Computed ionisation energy, minimum direct gap, electron affinity and surface energy relative to the bulk and H2 of films with (100) faces

The table below lists the ionisation energy, minimum direct gap, electron affinity and surface energy relative to the bulk and H2 of 6 films with (100) faces. All values were calculated with LDA in CP2K.

<table>
<tr><th>crystal</th><th>crystal structure</th><th>film</th><th>ionisation energy (eV)</th><th>minimum direct gap (eV)</th><th>electron affinity (eV)</th><th>surface energy against bulk and H2 (J/m²)</th></tr>
<tr><td>SiGe(100)</td><td>Iba2</td><td>6.8 Å, H-capped</td><td>4.02</td><td>0.98</td><td>3.4</td><td>0.02</td></tr>
<tr><td>SiGe5(100)</td><td>I-4m2</td><td>8.0 Å, H-capped</td><td>4.14</td><td>1.18</td><td>3.0</td><td>0.14</td></tr>
<tr><td>GeSn(100)</td><td>Pmma</td><td>10.8 Å, H-capped</td><td>4.21</td><td>0.91</td><td>3.6</td><td>0.17</td></tr>
<tr><td>SiGe4(100)</td><td>C2/m</td><td>17.1 Å, H-capped</td><td>4.27</td><td>0.95</td><td>3.5</td><td>0.18</td></tr>
<tr><td>Si3Sn(100)</td><td>Pmma</td><td>4.0 Å, H-capped</td><td>4.84</td><td>1.42</td><td>3.4</td><td>0.01</td></tr>
<tr><td>Si3Ge(100)</td><td>Fmm2</td><td>5.8 Å, H-capped</td><td>4.99</td><td>1.92</td><td>3.3</td><td>0.06</td></tr>
</table>

Crystals with a larger minimum direct gap tended to have a smaller electron affinity. This did not hold for Si3Sn(100) and SiGe5(100). The minimum direct gap of Si3Sn(100) was larger, 1.42 eV against 1.18 eV, yet its electron affinity was larger, 3.4 eV against 3.0 eV. Si3Ge(100) came out with the largest minimum direct gap, 1.92 eV, and GeSn(100) with the smallest minimum direct gap, 0.91 eV.